Using VASP with PBEsol, we calculated the effective electron mass and density of 9 crystals of space group Amm2 that contain sulfur, and the results are collected in the table.

```
crystal       electron mass (mₑ)  density (g/cm³)
Mg2Pb4TeSe4S                 0.2            7.012
ZrTiPb2S6                    0.5            5.191
Zr3HfS8                      0.2            4.920
GeSnPb2S6                    0.2            4.827
KYHf2S6                      0.5            4.677
Mn2SeSO8                     1.3            3.861
KScPb2S6                     0.5            3.853
Be3CdSeS3                    0.4            3.746
Mg3ZnTeSe2S                  0.2            3.664
```

Comparing effective electron mass with density across the entries reveals no clear pattern.